Crystals of two elements compared by volume per atom, band gap and density

Calculations with AM05 in ABINIT give the volume per atom, band gap and density shown here. The set holds 7 crystals of two elements. The formula fixes the mean atomic mass. It is not an output of the calculations.

| crystal | mean atomic mass (u) | volume per atom (Å³) | band gap (eV) | density (g/cm³) |
|---|---|---|---|---|
| SrO (rock salt) | 51.8 | 16.901 | 3.3 | 5.09 |
| InTe (rock salt) | 121.2 | 29.218 | 0.0 | 6.89 |
| WO3 (ReO3 type) | 58.0 | 13.785 | 0.6 | 6.98 |
| PbS (rock salt) | 119.6 | 26.084 | 0.3 | 7.62 |
| PbF2 (fluorite) | 81.7 | 17.354 | 4.4 | 7.82 |
| PbSe (rock salt) | 143.1 | 28.671 | 0.3 | 8.29 |
| PdTe (NiAs type) | 117.0 | 21.171 | 0.0 | 9.18 |

Band gap and volume per atom tend to move in opposite directions. Where the band gap is larger, the volume per atom is mostly smaller. PbF2 goes against this. Its band gap is larger than that of WO3, 4.4 eV against 0.6 eV. Yet its volume per atom is larger: 17.354 Å³ against 13.785 Å³. The same happens with PbSe and PdTe. Here PbSe has a larger band gap (0.3 eV, compared with 0.0 eV for PdTe). Its volume per atom, however, is larger. The values are 28.671 Å³ for PbSe and 21.171 Å³ for PdTe.